**Distance to the site's neighbours and change in volume per atom in manganese-doped crystals**

The table lists the distance to the site's neighbours and change in volume per atom of 11 manganese-doped crystals, calculated with CHGNet 0.3.0 in the chgnet package.

```
crystal    crystal structure                      defect  mean distance to neighbours (Å)  change in volume (%)
BiFeO3                   R3c  Mn-doped, cell of 30 atoms                            2.079                 0.257
Ti2NbAl9                C2/m  Mn-doped, cell of 36 atoms                            2.728                −1.239
MgZnO2                Pmn2_1  Mn-doped, cell of 32 atoms                            2.078                 0.718
Li2TaNbO6                 R3  Mn-doped, cell of 40 atoms                            2.222                 0.906
Si3N4                 P6_3/m  Mn-doped, cell of 42 atoms                            1.835                 1.089
MgZn4O5                  R3m  Mn-doped, cell of 30 atoms                            2.076                 0.821
PbTe               rock salt  Mn-doped, cell of 32 atoms                            3.040                −1.575
FePt3                 P4/mmm  Mn-doped, cell of 32 atoms                            2.729                −0.268
Fe3O4                  Fd-3m  Mn-doped, cell of 28 atoms                            2.067                 2.711
CuRhO2                  R-3m  Mn-doped, cell of 28 atoms                            2.112                −0.308
LiCrRu2              Heusler  Mn-doped, cell of 32 atoms                            2.560                −0.442
```

Mn-doped Fe3O4 has the largest change in volume per atom in the table (2.711 %), and Mn-doped PbTe has the smallest change in volume per atom (−1.575 %). A larger distance to the site's neighbours tends to come with a smaller change in volume per atom. Compare Mn-doped Li2TaNbO6 and Mn-doped BiFeO3. With 2.222 Å, the distance to the site's neighbours of Mn-doped Li2TaNbO6 is larger than the 2.079 Å of Mn-doped BiFeO3, yet its change in volume per atom, 0.906 %, is larger than 0.257 %. With distances to the site's neighbours of 2.076 Å and 2.067 Å, Mn-doped MgZn4O5 and Mn-doped Fe3O4 are close in distance to the site's neighbours. Their changes in volume per atom, 0.821 % and 2.711 %, differ clearly. Splitting the table by whether the crystals contain oxygen gives a mean change in volume per atom of 0.851 % for those 6 and −0.487 % for the others.